Calculated lattice parameter a, density and formation energy for crystals of space group I-42d

Below are calculated lattice parameter a, density and formation energy for 13 crystals of space group I-42d. Method: r2SCAN+SOC, program: the unnamed code. Mean atomic mass is listed for reference. It follows from the formula.

<table>
<tr><th>crystal</th><th>mean atomic mass (u)</th><th>a (Å)</th><th>density (g/cm³)</th><th>formation energy (eV/atom)</th></tr>
<tr><td>YCuTe2</td><td>101.9</td><td>6.43</td><td>5.103</td><td>-0.838</td></tr>
<tr><td>MgSiN2</td><td>20.1</td><td>4.59</td><td>3.160</td><td>-1.336</td></tr>
<tr><td>TlCuTe2</td><td>130.8</td><td>6.30</td><td>6.934</td><td>-0.173</td></tr>
<tr><td>TlAgSe2</td><td>117.5</td><td>6.17</td><td>6.708</td><td>-0.246</td></tr>
<tr><td>GaAuS2</td><td>82.7</td><td>5.63</td><td>6.528</td><td>-0.454</td></tr>
<tr><td>AgBSe2</td><td>69.2</td><td>5.78</td><td>6.010</td><td>-0.126</td></tr>
<tr><td>LiGaS2</td><td>35.2</td><td>5.58</td><td>2.926</td><td>-1.214</td></tr>
<tr><td>GaCuS2</td><td>49.3</td><td>5.32</td><td>4.409</td><td>-0.732</td></tr>
<tr><td>ZnBeTe2</td><td>82.4</td><td>5.90</td><td>5.380</td><td>-0.498</td></tr>
<tr><td>InCuSe2</td><td>84.1</td><td>5.80</td><td>5.684</td><td>-0.557</td></tr>
<tr><td>MgHgTe2</td><td>120.0</td><td>6.49</td><td>5.789</td><td>-0.626</td></tr>
<tr><td>ScAgSe2</td><td>77.7</td><td>6.05</td><td>4.668</td><td>-1.146</td></tr>
<tr><td>TlCuSe2</td><td>106.5</td><td>5.88</td><td>6.921</td><td>-0.296</td></tr>
</table>

MgHgTe2 has the largest lattice parameter a in the table at 6.49 Å, and MgSiN2 the smallest at 4.59 Å. Lattice parameter a and mean atomic mass tend to move together here. The crystals with a larger lattice parameter a mostly show a higher mean atomic mass. ScAgSe2 and InCuSe2 go against this. ScAgSe2 has the larger lattice parameter a of the two (6.05 Å against 5.80 Å), yet its mean atomic mass is lower: 77.7 u against 84.1 u. GaAuS2 and LiGaS2 are close in lattice parameter a, 5.63 Å against 5.58 Å. In mean atomic mass they sit well apart, 82.7 u against 35.2 u. Averaged over the 4 crystals that contain tellurium, the lattice parameter a is 6.28 Å. For the rest it is 5.64 Å.